Listed are 18 crystals that contain magnesium and their band gaps. The calculations used r2SCAN+D3(BJ) and were carried out in VASP. The structures come from an earlier relaxation with PBEsol. The mean atomic mass is taken from the formula of each crystal. It is not a result of the calculations.

```
crystal      structure  mean atomic mass (u)  band gap (eV)
MgZnSe2            R3m                  61.9           2.26
Mg6SbAs2P         Fmm2                  44.8           1.39
MgZnCdO3            Cm                  41.7           1.32
Mg3SbAs           Pmm2                  53.9           0.85
Mg3Te2S          P-3m1                  60.0           0.95
MgTe       zinc blende                  76.0           3.16
MgHgSi2S6           R3                  47.3           1.75
YbMg2Sb2         P-3m1                  93.0           0.97
MgCu2SeS2        I-4m2                  49.1           0.00
Mg2GaIn           F222                  58.3           0.00
MgGaIn2           F222                  80.9           0.00
CaMg2         P6_3/mmc                  29.6           0.00
MgZnTe2             Cm                  86.2           2.15
Li2MgPb       P6_3/mmc                  61.3           0.00
Mg2Ag           I4/mmm                  52.2           0.00
LaMg2         P6_3/mmc                  62.5           0.00
Mg2Ag2CO           R3m                  48.7           0.00
Mg3AsP            Pmm2                  35.8           1.61
```

The mean atomic mass of MgZnSe2 is 61.9 u, close to the 62.5 u of LaMg2. The band gap, however, is 2.26 eV for MgZnSe2 and 0.00 eV for LaMg2. The band gap does not follow the mean atomic mass in any consistent way here.